Crystals of three elements: formation energy and volume per atom

Here we collect 8 crystals of three elements. For each one the table gives the formation energy and volume per atom, calculated with PBEsol using the unnamed plane-wave code.

```
crystal   structure  formation energy (eV/atom)  volume per atom (Å³)
SrCuN      P6_3/mmc                       −0.15                  14.7
Al2CO           R3m                       −1.08                  11.4
NbCrMo         Imma                        0.06                  15.1
Sr3Fe2O5       Immm                       −2.18                  13.4
ZrMoN2       P4/nmm                       −1.09                  10.8
ThReB4         Cmmm                       −0.59                  10.9
Bi2Se2S        Pnma                       −0.37                  26.7
VCrO3           R3c                       −2.18                   9.3
```

The 3 crystals that contain oxygen have a mean formation energy of −1.81 eV/atom. For the others the mean is −0.43 eV/atom. On the whole, a larger volume per atom goes with a higher formation energy in this table. Expect some exceptions. An example that breaks the pattern: Sr3Fe2O5 (volume per atom 13.4 Å³, formation energy −2.18 eV/atom) and ThReB4 (volume per atom 10.9 Å³, formation energy −0.59 eV/atom). Although the volume per atom of Sr3Fe2O5 is larger, its formation energy is lower.